Here are 13 films that contain gallium. For each one we give the electron affinity, surface energy, ionisation energy and mean nearest-neighbour distance, calculated with PBEsol in VASP.

| crystal | crystal structure | film | electron affinity (eV) | surface energy (J/m²) | ionisation energy (eV) | mean nearest-neighbour distance (Å) |
|---|---|---|---|---|---|---|
| Ga2SiGeO7(010) | Cm | 4.1 Å | 4.61 | 1.42 | 6.41 | 1.756 |
| Al2GaN3(100) | Cmc2_1 | 9.4 Å | 3.25 | 2.40 | 5.89 | 1.853 |
| ScAl2Ga3N6(10-10) | P31m | 4.8 Å | 4.04 | 2.15 | 5.77 | 1.855 |
| AlGaInN3(11-20) | P3m1 | 6.5 Å | 4.32 | 1.62 | 5.49 | 1.894 |
| ScGaN2(11-20) | R-3m | 6.2 Å | 3.01 | 2.12 | 4.08 | 1.981 |
| GaInO3(0001) | R-3 | 4.7 Å | 3.98 | 1.29 | 5.34 | 1.994 |
| AlGa2As2N(100) | I-4m2 | 3.7 Å | 4.41 | 0.55 | 4.84 | 2.144 |
| GaP(110) | zinc blende | 5.8 Å | 5.09 | 0.94 | 5.38 | 2.335 |
| Ga2InAs2P(11-20) | P3m1 | 4.0 Å | 3.69 | 0.50 | 5.34 | 2.386 |
| Al2Ga2SbAs3(11-20) | R3m | 10.2 Å | 4.45 | 0.67 | 4.92 | 2.466 |
| Ga2In2SbAs3(11-20) | R3m | 4.2 Å | 3.74 | 0.45 | 5.10 | 2.505 |
| Al2GaInSb4(11-20) | R3m | 11.0 Å | 4.22 | 0.54 | 4.71 | 2.672 |
| GaIn2Sb3(11-20) | P3m1 | 6.8 Å | 4.54 | 0.48 | 4.62 | 2.738 |

The mean nearest-neighbour distance and the surface energy mostly move in opposite directions here. Where the mean nearest-neighbour distance is larger, the surface energy is usually lower. ScAl2Ga3N6(10-10) and Ga2SiGeO7(010) break the pattern. ScAl2Ga3N6(10-10) has the larger mean nearest-neighbour distance, at 1.855 Å against 1.756 Å. Its surface energy, 2.15 J/m², is higher than the 1.42 J/m² of Ga2SiGeO7(010). ScGaN2(11-20) and GaInO3(0001) have nearly the same mean nearest-neighbour distance, 1.981 Å and 1.994 Å. Their surface energy differs clearly: 2.12 J/m² against 1.29 J/m².